In the following table, 8 crystals with the rock-salt structure are compared by their Poisson's ratio, lattice parameter a and shear modulus. These values come from calculations with MACE-MPA-0+D3(BJ) in MACE 0.3.16.

| crystal | Poisson's ratio | a (Å) | shear modulus (GPa) |
|---|---|---|---|
| CaO | 0.2153 | 4.79 | 79.33 |
| ZnO | 0.3331 | 4.30 | 73.43 |
| SrO | 0.2283 | 5.15 | 60.97 |
| BaO | 0.2758 | 5.54 | 36.16 |
| CdS | 0.3154 | 5.43 | 34.42 |
| BaS | 0.2558 | 6.40 | 26.63 |
| BaSe | 0.2618 | 6.60 | 24.70 |
| RbF | 0.2778 | 5.64 | 13.52 |

The shear modulus and the lattice parameter a tend to move in opposite directions, so a higher shear modulus usually comes with a smaller lattice parameter a. CaO departs from this tendency: its shear modulus is higher than that of ZnO (79.33 GPa against 73.43 GPa), yet its lattice parameter a is larger (4.79 Å against 4.30 Å). A mean shear modulus of 62.47 GPa is found for the 4 crystals that contain oxygen, while the other crystals have a mean of 24.82 GPa.